Work function, mean nearest-neighbour distance and density of states near the Fermi level of films that contain nitrogen

LDA calculations with Quantum ESPRESSO 7.5 were performed for 15 films that contain nitrogen, and the resulting work function, mean nearest-neighbour distance and density of states near the Fermi level are given in the table.

| crystal | crystal structure | film | work function (eV) | mean nearest-neighbour distance (Å) | DOS within 0.2 eV of the Fermi level (states/eV per atom) |
|---|---|---|---|---|---|
| TiWCN(11-20) | P3m1 | 5.7 Å | 4.4 | 2.02 | 0.68 |
| Nb2N(11-20) | P-31m | 7.8 Å | 3.8 | 2.08 | 0.66 |
| WMoN2(100) | Pnnm | 4.9 Å | 5.0 | 2.06 | 0.45 |
| Mo2N(10-11) | R-3m | 9.8 Å | 4.3 | 2.07 | 0.65 |
| ZrTiN(100) | Pmn2_1 | 4.7 Å | 3.6 | 2.00 | 1.00 |
| HfTaN2(11-20) | P-6m2 | 6.0 Å | 4.3 | 2.07 | 0.43 |
| HfN(110) | rock salt | 9.5 Å | 3.7 | 2.17 | 0.43 |
| HfMoCN(11-20) | P3m1 | 4.4 Å | 4.1 | 2.06 | 0.76 |
| Hf3CN2(10-10) | P-3m1 | 11.0 Å | 4.0 | 2.14 | 0.27 |
| ZrHfN2(11-20) | P-6m2 | 4.7 Å | 3.9 | 2.09 | 0.64 |
| TiVCN(11-20) | R3m | 7.3 Å | 4.0 | 1.95 | 0.55 |
| TiMoN2(10-10) | P-3m1 | 9.7 Å | 4.5 | 2.06 | 0.44 |
| Hf2CN(10-10) | R-3m | 5.5 Å | 4.2 | 2.06 | 0.53 |
| Sc2VN3(10-10) | P-3m1 | 10.5 Å | 3.2 | 2.03 | 0.39 |
| NbN(10-10) | NiAs type | 10.2 Å | 4.0 | 2.14 | 0.51 |

With 5.0 eV, the work function of WMoN2(100) is the largest in the set. The smallest work function, 3.2 eV, is calculated for Sc2VN3(10-10). For the crystals considered here, mean nearest-neighbour distance and work function vary largely independently of each other.